## Calculated Fermi velocity and density of states near the Fermi level for elemental crystals

This table reports calculated Fermi velocity and density of states near the Fermi level for 13 elemental crystals. The calculations used PBE+SOC in Elk 10.4.9. The crystal structures had been relaxed beforehand with PBE.

```
crystal  structure  mean Fermi velocity (×10⁵ m/s)  DOS within 0.2 eV of the Fermi level (states/eV per atom)
Ti             bcc                            2.93                                                        2.3
Ti             fcc                            3.36                                                        1.7
Nb             bcc                            5.46                                                        1.6
Ta             bcc                            5.74                                                        1.4
Ta             hcp                            4.55                                                        1.3
Ti             hcp                            2.72                                                        1.1
Te           Pm-3m                           14.27                                                        0.6
Se           Pm-3m                           15.23                                                        0.5
W              bcc                            7.72                                                        0.4
Al             fcc                           15.03                                                        0.4
Au             bcc                           13.24                                                        0.3
Ag             hcp                           13.41                                                        0.3
Ag             fcc                           13.90                                                        0.3
```

The Fermi velocity ranges from 2.72 ×10⁵ m/s for Ti (hcp) to 15.23 ×10⁵ m/s for Se. In most cases, the Fermi velocity is lower where the density of states near the Fermi level is higher. The tendency does not hold for Se relative to Au: with 0.5 states/eV per atom against 0.3 states/eV per atom, Se has the higher density of states near the Fermi level, but its Fermi velocity of 15.23 ×10⁵ m/s is higher than that of Au, 13.24 ×10⁵ m/s. The 3 crystals that contain titanium have a mean Fermi velocity of 3.00 ×10⁵ m/s, the others one of 10.86 ×10⁵ m/s.